### Formation energies across crystals of the WC type that contain phosphorus

The table below lists the formation energies of 6 crystals of the WC type that contain phosphorus, calculated with RPA@r2SCAN in VASP. The geometries entering these calculations come from a prior relaxation with r2SCAN. Unlike the other columns, the mean atomic mass is not calculated but simply read off from the formula.

```json
[
  {"crystal": "TaP", "formation energy (eV/atom)": -1.0096, "mean atomic mass (u)": 105.96},
  {"crystal": "MoP", "formation energy (eV/atom)": -0.6682, "mean atomic mass (u)": 63.46},
  {"crystal": "AlP", "formation energy (eV/atom)": -0.1889, "mean atomic mass (u)": 28.98},
  {"crystal": "InP", "formation energy (eV/atom)": 0.1344, "mean atomic mass (u)": 72.90},
  {"crystal": "GaP", "formation energy (eV/atom)": 0.1359, "mean atomic mass (u)": 50.35},
  {"crystal": "BP", "formation energy (eV/atom)": 0.9559, "mean atomic mass (u)": 20.89}
]
```

We can see a general tendency here: where the formation energy is higher, the mean atomic mass is mostly lower. InP is one case that doesn't fit. Its formation energy of 0.1344 eV/atom is higher than the -0.6682 eV/atom of MoP. Its mean atomic mass of 72.90 u is higher than the 63.46 u of MoP. Along BP 0.9559 eV/atom, AlP -0.1889 eV/atom, GaP 0.1359 eV/atom, InP 0.1344 eV/atom, where only one element changes and it descends its group, the formation energy shows no consistent rise or fall. Of the crystals in the table, BP has the highest formation energy, 0.9559 eV/atom, and TaP the lowest, -1.0096 eV/atom.